The table lists the ionisation energy, band gap and electron affinity of 10 films with (110) faces, calculated with LDA in VASP 6.6.1. The calculations used crystal structures that had been relaxed beforehand with r2SCAN.

| crystal | crystal structure | film | ionisation energy (eV) | band gap (eV) | electron affinity (eV) |
|---|---|---|---|---|---|
| ReMoTe2S2(110) | Imm2 | 10.0 Å | 4.833 | 0.18 | 4.65 |
| InAgSe2(110) | I-42d | 6.4 Å | 5.891 | 1.31 | 4.59 |
| GaAs(110) | zinc blende | 10.0 Å | 5.118 | 0.70 | 4.42 |
| SiO2(110) | rutile | 5.9 Å | 8.421 | 4.18 | 4.24 |
| BeSe(110) | zinc blende | 9.2 Å | 6.164 | 2.11 | 4.05 |
| LiGaSe2(110) | I-42d | 10.4 Å | 6.182 | 2.22 | 3.96 |
| ZnS(110) | zinc blende | 7.7 Å | 6.262 | 2.34 | 3.92 |
| Li2VO2F(110) | C2/m | 7.9 Å | 3.501 | 0.44 | 3.06 |
| ScAlN2(110) | P4/mmm | 10.7 Å | 3.924 | 1.19 | 2.74 |
| KCl(110) | CsCl type | 7.9 Å | 5.745 | 4.06 | 1.69 |

The band gap and the ionisation energy tend to rise together: a larger band gap usually goes with a higher ionisation energy. Compared with BeSe(110), KCl(110) has a larger band gap (4.06 eV against 2.11 eV) but a lower ionisation energy (5.745 eV against 6.164 eV), which runs against the trend. The ionisation energy ranges from 3.501 eV for Li2VO2F(110) to 8.421 eV for SiO2(110).